## Calculated electron affinity, ionisation energy and minimum direct gap of films with (0001) faces

The following table gives 11 films with (0001) faces together with their electron affinity, ionisation energy and minimum direct gap, as obtained from LDA calculations run in CP2K 2026.2. The structures themselves come from an earlier relaxation with PBE, not from the method used for the properties.

```
crystal	crystal structure	film	electron affinity (eV)	ionisation energy (eV)	minimum direct gap (eV)
Y2O3(0001)	R-3c	7.6 Å	1.6	4.368	2.99
La2O3(0001)	P-3m1	12.4 Å	2.0	5.947	4.01
Al2O3(0001)	R-3c	8.7 Å	2.1	6.874	4.75
TiZnO3(0001)	R-3	18.8 Å	3.8	6.832	3.04
ScInO3(0001)	R-3	14.5 Å	3.8	6.526	2.68
Ti3Se4(0001)	P6_3/m	5.3 Å	4.5	4.715	0.17
Si15P2N18(0001)	–	7 Å, P at the surface	4.7	6.111	1.67
Si3N4(0001)	P6_3/m	4.4 Å	4.9	6.261	1.42
Cu3AgO2(0001)	R-3m	12.5 Å	5.1	5.844	0.84
In2O3(0001)	R-3c	7.4 Å	5.7	7.075	1.40
Ge3N4(0001)	P6_3/m	4.7 Å	6.1	6.370	0.28
```

- As a rule, though not without exceptions, the crystals whose electron affinity is larger have a smaller minimum direct gap.
- Look at In2O3(0001) and Ti3Se4(0001) to see that the rule is not strict: In2O3(0001) has a larger electron affinity (5.7 eV against 4.5 eV), but a larger minimum direct gap (1.40 eV against 0.17 eV).
- Averaged over the 7 crystals that contain oxygen, the minimum direct gap is 2.82 eV. For the remaining crystals the average is 0.89 eV.